The table below lists the change in volume per atom and distance to the site's neighbours of 8 point defects in crystals that contain tantalum, all calculated with PET-OMat-S+D3(BJ) in UPET 0.3.1.

```
crystal    crystal structure                      defect  change in volume (%)  mean distance to neighbours (Å)
YTaO4                   P2/c                     6.25% P                 4.385                             2.30
TaAgS3                  Pnma                    12.5% Ca                 3.033                             2.73
TaP                   I4_1md  Zr-doped, cell of 36 atoms                 0.763                             2.56
Li2TaNbO6                 R3  Ti-doped, cell of 40 atoms                 0.110                             1.99
LuYTa2O8                  C2  Mo-doped, cell of 24 atoms                −0.168                             1.90
ScTaPb2O6               Amm2  Al-doped, cell of 30 atoms                −0.213                             1.81
LuScTa2O8                 P2  Mo-doped, cell of 24 atoms                −0.282                             2.00
Li5TaO5                 C2/m   W-doped, cell of 66 atoms                −0.389                             1.95
```

The distance to the site's neighbours is largest for TaAgS3 with 12.5% Ca, at 2.73 Å, and smallest for Al-doped ScTaPb2O6, at 1.81 Å. Crystals with a larger change in volume per atom tend to have a larger distance to the site's neighbours as well. You can see an exception in Mo-doped LuYTa2O8 and Mo-doped LuScTa2O8: Mo-doped LuYTa2O8 has the larger change in volume per atom of the two, −0.168 % compared with −0.282 %, and still its distance to the site's neighbours (1.90 Å) is smaller than that of Mo-doped LuScTa2O8 (2.00 Å).